Listed below are 9 films that contain scandium together with their work function and density of states near the Fermi level, as calculated in GPAW at the PBE level. Structural relaxation was carried out earlier with PBEsol and not repeated for these calculations.

```
crystal           crystal structure                     film  work function (eV)  DOS within 0.2 eV of the Fermi level (states/eV per atom)
ScZrCu2(110)                 P4/mmm                    4.5 Å                3.53                                                        1.4
ScZn3(0001)                P6_3/mmc                    4.3 Å                4.25                                                        1.1
Sc2In(10-10)                      –   9 Å, Sc at the surface                3.70                                                        0.9
Sc2TaNbGa4(110)                   –   8 Å, Ta at the surface                3.75                                                        0.7
ScNbGa2(110)                 P4/mmm                   10.2 Å                3.71                                                        0.7
ScInCu2(110)                Heusler                    4.5 Å                3.95                                                        0.7
Sc2CdPd2Sb(110)                   –   9 Å, Cd at the surface                3.88                                                        0.5
Sc3Zr2B10(11-20)                  –   8 Å, Zr at the surface                3.82                                                        0.5
ScB2(11-20)                       –  11 Å, Sc at the surface                3.69                                                        0.4
```

Sorting the crystals by work function does not bring any clear order to the density of states near the Fermi level.